**Maximum shift of a host atom and outward shift of the neighbours across point defects in crystals that contain nitrogen, computed values**

For 12 point defects in crystals that contain nitrogen we computed the maximum shift of a host atom and outward shift of the neighbours with PET-OMat-S in UPET, and the results are collected in the table.

```
crystal     crystal structure                                                                  defect  max. shift of a host atom (Å)  mean outward shift of neighbours (Å)
NaSi2N3                Cmc2_1                                            Na vacancy, cell of 35 atoms                            0.2                                  0.05
HfNbCN                    R3m                                       C-on-N antisite, cell of 28 atoms                            0.0                                 -0.03
ZrHfTiN3                 P2/m                                     Hf-on-Zr antisite, cell of 24 atoms                            0.0                                 -0.03
ZrSi5N8                   I-4                              Si vacancy (site 1 of 2), cell of 27 atoms                            0.9                                 -0.09
Si2GeSn3N8                 Pm                       Ge-on-Si antisite (site 2 of 2), cell of 28 atoms                            0.1                                  0.09
Al3InN4                  P3m1                              Al vacancy (site 2 of 3), cell of 31 atoms                            0.2                                  0.23
BN                          –                                      N vacancy, sheet, cell of 31 atoms                            0.0                                 -0.05
SiGeN2O                    Cm  Si vacancy, −2.25% biaxial strain in the (100) plane, cell of 29 atoms                            0.4                                  0.02
Y3Sc2InN6                P2/m                               Y vacancy (site 1 of 2), cell of 23 atoms                            0.1                                  0.12
Hf2TiCN2                P-3m1                                             C vacancy, cell of 23 atoms                            0.1                                  0.05
Sc4AlN5                  C2/m                     N vacancy (next to 1 Al and 5 Sc), cell of 29 atoms                            0.1                                  0.07
Zr2CN                  P4/mmm                      Zr vacancy (next to 2 C and 4 N), cell of 31 atoms                            0.1                                  0.10
```

The outward shift of the neighbours does not follow the maximum shift of a host atom in any clear way across these crystals. The outward shift of the neighbours spans the range from -0.09 Å for the Si vacancy in ZrSi5N8 to 0.23 Å for the Al vacancy in Al3InN4.